Calculated values of minimum direct gaps are reported here for 8 crystals of three elements. They were obtained with PySCF 2.15.1 at the PBE level. The crystal structures had previously been relaxed with rev-vdW-DF2. The mean atomic mass listed in the table is not a calculated quantity but follows directly from the chemical formula.

```
crystal	structure	mean atomic mass (u)	minimum direct gap (eV)
GeBi2Te4	R3m	143	0.4
WMoTe4	P-3m1	132	0.9
WMoSe4	P-3m1	99	1.3
Sc2Ge2Te5	P-3m1	97	0.6
GeSnSe2	Pmc2_1	87	0.9
WMoS4	P-3m1	68	1.5
WMoS4	P-6m2	68	1.5
ZnSnO2	P4mm	54	1.9
```

As a rule, though not in every case, the mean atomic mass is lower for crystals whose minimum direct gap is larger. A comparison of WMoTe4 and Sc2Ge2Te5 runs against this tendency. WMoTe4 has the larger minimum direct gap of the two (0.9 eV against 0.6 eV), while its mean atomic mass (132 u) is higher than that of Sc2Ge2Te5 (97 u). A mean minimum direct gap of 0.6 eV is found for the 3 crystals that contain tellurium, and a mean of 1.4 eV for all others. Replacing one element by the one below it in the same group lowers the minimum direct gap at every step: WMoS4 (P-3m1) 1.5 eV, WMoSe4 1.3 eV, WMoTe4 0.9 eV.